Below are the defect formation energy and gap between filled and empty levels of 11 point defects in crystals that contain sulfur. All values were calculated with PBEsol using VASP.

| crystal | crystal structure | defect | defect formation energy (eV) | gap between filled and empty levels (eV) |
|---|---|---|---|---|
| Cu2ZnSnS4 | I-4 | S-on-Sn antisite, cell of 32 atoms | 2.920 | 0.000 |
| Pb4Se3S | Pmmm | S vacancy, cell of 31 atoms | 2.132 | 0.000 |
| GaCuTeS | R3m | Te-on-S antisite, cell of 28 atoms | 0.659 | 0.000 |
| GaCuS2 | I-42d | Cu interstitial, cell of 33 atoms | 2.354 | 0.000 |
| GeSnSeS | R3m | Se-on-Sn antisite, cell of 28 atoms | 1.635 | 0.000 |
| Ga2SeS2 | Cc | Ga interstitial, cell of 31 atoms | 1.787 | 0.000 |
| CrAuS2 | R-3m | H interstitial, cell of 33 atoms | 0.472 | 0.000 |
| Mo3Se2S4 | – | Mo vacancy (next to 3 S and 3 Se), sheet, cell of 26 atoms | 6.786 | 0.039 |
| ZrSnSe2S2 | Cm | Sn-on-Zr antisite (site 2 of 2), cell of 24 atoms | 3.125 | 0.065 |
| Ga6Te3SeS2 | – | S vacancy, sheet, cell of 35 atoms | 3.235 | 0.487 |
| Zn2Cd3TeS4 | I-4m2 | Te-on-Zn antisite, cell of 30 atoms | 2.955 | 0.739 |

The defect formation energy is highest for the Mo vacancy in Mo3Se2S4 and lowest for the H interstitial in CrAuS2, with values of 6.786 eV and 0.472 eV. As a rough rule here, the higher the defect formation energy, the larger the gap between filled and empty levels. Compare the Mo vacancy in Mo3Se2S4 with the Te-on-Zn antisite in Zn2Cd3TeS4. The defect formation energy is higher for the Mo vacancy in Mo3Se2S4 (6.786 eV against 2.955 eV), but the gap between filled and empty levels of the Mo vacancy in Mo3Se2S4 is smaller (0.039 eV against 0.739 eV).

The defects are neutral, and their energies are for atoms exchanged with the pure elements.